Calculated density, lattice parameter a, bulk modulus and shear modulus of 6 crystals of space group P6_422 are collected in the table. All values were obtained with MACE-MPA-0 in MACE 0.3.16.

```
crystal  density (g/cm³)  a (Å)  bulk modulus (GPa)  shear modulus (GPa)
MoPb2             12.524  5.543                71.3                30.95
CrSn2              7.294  5.476                42.0                11.02
MoSn2              9.393  5.264                95.2                50.06
WSn2              12.074  5.187               102.4                45.66
VSi2               4.697  4.558               224.8               148.81
CrSi2              5.033  4.448               205.7               138.68
```

MoPb2 has the highest density in the table, and VSi2 has the lowest density. A higher density is, in most cases, accompanied by a larger lattice parameter a. WSn2 departs from this trend. Its density is higher than that of CrSn2 (12.074 g/cm³ against 7.294 g/cm³), yet its lattice parameter a is smaller (5.187 Å against 5.476 Å). In the series CrSn2 7.294 g/cm³, MoSn2 9.393 g/cm³, WSn2 12.074 g/cm³, the density rises at each step down the group.